The table holds calculated mean nearest-neighbour distances of 11 crystals of four elements. Method: r2SCAN. Program: the unnamed code. The column for mean atomic mass is not a result of the calculations. It is taken from the formula.

```
crystal,structure,mean nearest-neighbour distance (Å),mean atomic mass (u)
La4InSnPb4,P4/m,3.165,162
Lu3YNi4Sb4,P-43m,2.699,111
NbWSi2Ge2,Cmmm,2.669,80
AlGa2Ag3Se6,C2,2.479,80
Mg6Zn2GaN,P4/mmm,2.407,36
YGaIn2N4,Cm,2.067,56
TaNb2WO8,Cmm2,1.998,57
BaHfCr2O7,Imma,1.981,48
BaSrNi6O8,Immm,1.960,44
NaLi3Nb4O12,C2,1.936,30
RbAgB2F8,Amm2,1.613,31
```

A larger mean nearest-neighbour distance mostly goes with a higher mean atomic mass. Compare Mg6Zn2GaN and TaNb2WO8. For Mg6Zn2GaN, the mean nearest-neighbour distance is 2.407 Å, for TaNb2WO8 it is 1.998 Å. So the mean nearest-neighbour distance of Mg6Zn2GaN is larger. But the mean atomic mass of Mg6Zn2GaN, 36 u, is lower than that of TaNb2WO8, 57 u. The mean nearest-neighbour distance is largest for La4InSnPb4 (3.165 Å) and smallest for RbAgB2F8 (1.613 Å).